The formation energy and maximum zone-centre phonon frequency without LO shift of crystals that contain germanium

Calculations with PBE in VASP supplied the formation energy and maximum zone-centre phonon frequency without LO shift of the 6 crystals that contain germanium shown in the table.

| crystal | structure | formation energy (eV/atom) | max. phonon at Γ, no LO shift (cm⁻¹) |
|---|---|---|---|
| Si6GeSn | R3m | 0.08 | 464 |
| Si3Ge4Sn | Amm2 | 0.07 | 379 |
| PtGe | zinc blende | −0.19 | 220 |
| MoSiGe | I4mm | −0.29 | 349 |
| Pt2SiGe | Pmc2_1 | −0.55 | 374 |
| Sc2GeTe4 | I-4m2 | −0.81 | 211 |

Of all entries, the highest formation energy belongs to Si6GeSn (0.08 eV/atom) and the lowest formation energy to Sc2GeTe4 (−0.81 eV/atom). The formation energy and the maximum zone-centre phonon frequency without LO shift tend to rise together in this table. Take PtGe and Pt2SiGe. The formation energy of PtGe is higher, −0.19 eV/atom against −0.55 eV/atom, but its maximum zone-centre phonon frequency without LO shift, 220 cm⁻¹, is lower than that of Pt2SiGe, 374 cm⁻¹.